### Computed values of band gaps across crystals of space group R-3m

The table below lists the band gaps of 19 crystals of space group R-3m, calculated with HSE06 in VASP. All calculations were performed on structures that had been relaxed beforehand with PBE+D3(BJ). The mean atomic mass requires no calculation of the crystal, as it is fixed by the chemical formula.

```
crystal,band gap (eV),mean atomic mass (u)
As,0.0,75
Bi2Se2S,0.6,122
Bi4Te3Se3,0.6,146
ZnPbI4,2.2,130
MnBi2Te2Se2,1.2,127
HfIN,1.8,106
Nb3Br8,0.2,83
HfNCl,3.2,76
CdI2,3.0,122
CaCl2,6.7,37
As2Se3,0.5,77
CdPbI4,2.7,138
Bi2Te2Se,0.4,150
MoS2,0.0,53
ZrIN,1.5,77
Sc2Te3,0.8,95
MnBi2Te4,0.7,140
LiLaBr4,3.2,78
HgPbI4,1.9,153
```

Along the series ZnPbI4 2.2 eV, CdPbI4 2.7 eV, HgPbI4 1.9 eV, in which a single element is exchanged for the one below it in its group, the band gap shows no steady trend. No clear relation between the mean atomic mass and the band gap can be seen in this table. Although the mean atomic mass is almost identical for As2Se3 (77 u) and LiLaBr4 (78 u), the band gap is 0.5 eV for the former and 3.2 eV for the latter.